The entries in the table are the elastic constant C11, shear modulus and elastic constant C44 of 9 crystals of space group P-62m, computed with MACE-MPA-0 in MACE 0.3.16.

```
crystal      C11 (GPa)  shear modulus (GPa)  C44 (GPa)
TaW2N3           716.3                  176     148.65
PdWGe            327.4                   66     113.25
Ti3Ni3Si2Ge      216.8                   71     112.77
ZrMoSi           330.8                   94     103.40
Zr6FeS2          195.8                   54      75.74
Zr3Al3Cu2Rh      172.1                   53      73.12
ThZnIr           162.5                   39      44.34
Y3TiO6           107.5                   25      24.41
Mg10CdPb          55.2                   15      14.90
```

The shear modulus ranges from 15 GPa for Mg10CdPb to 176 GPa for TaW2N3. As a rule, though not always, a crystal with a higher elastic constant C11 also has a higher shear modulus. PdWGe and Ti3Ni3Si2Ge show that the rule can fail. The elastic constant C11 is higher for PdWGe (327.4 GPa) than for Ti3Ni3Si2Ge (216.8 GPa), whereas the shear modulus is lower for PdWGe (66 GPa) than for Ti3Ni3Si2Ge (71 GPa).